Calculated minimum direct gap, electron affinity and ionisation energy of films that contain oxygen

For 10 films that contain oxygen, we calculated minimum direct gap, electron affinity and ionisation energy with HSE06, using the unnamed plane-wave code. The results are given in the following table. Before these calculations, all structures were relaxed with LDA.

| crystal | crystal structure | film | minimum direct gap (eV) | electron affinity (eV) | ionisation energy (eV) |
|---|---|---|---|---|---|
| TiO2(110) | rutile | 9.6 Å | 2.977 | 5.5 | 8.5 |
| ZrTi3O8(100) | Cmmm | 9.7 Å | 3.083 | 5.3 | 8.4 |
| CdO(10-10) | wurtzite | 15.5 Å | 1.166 | 5.1 | 6.3 |
| Ga2O3(001) | C2/m | 22.3 Å | 3.043 | 4.8 | 7.9 |
| CaMoO4(001) | I4_1/a | 5.5 Å | 5.216 | 3.2 | 8.4 |
| LuTaO4(010) | Pc | 15.1 Å | 5.450 | 3.0 | 8.4 |
| Sr2HfSnO6(100) | I4/m | 11.3 Å | 4.452 | 2.6 | 7.1 |
| ScInO3(0001) | R-3 | 14.2 Å | 4.663 | 2.5 | 7.1 |
| LaYO3(001) | C2/m | 5.7 Å | 4.659 | 1.2 | 5.7 |
| La2YScO6(010) | Cm | 5.6 Å | 3.549 | 1.0 | 4.6 |

The largest electron affinity in the table belongs to TiO2(110), at 5.5 eV, and the smallest to La2YScO6(010), at 1.0 eV. When the crystals are compared pairwise, the one with the higher ionisation energy mostly has the larger electron affinity too.

An exception is found in LuTaO4(010) and CdO(10-10). The ionisation energy is 8.4 eV for LuTaO4(010) and 6.3 eV for CdO(10-10), so LuTaO4(010) has the higher ionisation energy, while its electron affinity, 3.0 eV, is smaller than that of CdO(10-10), 5.1 eV. A similar ionisation energy does not imply a similar electron affinity here. For TiO2(110) the ionisation energy is 8.5 eV and the electron affinity 5.5 eV, for LuTaO4(010) the ionisation energy is 8.4 eV and the electron affinity 3.0 eV.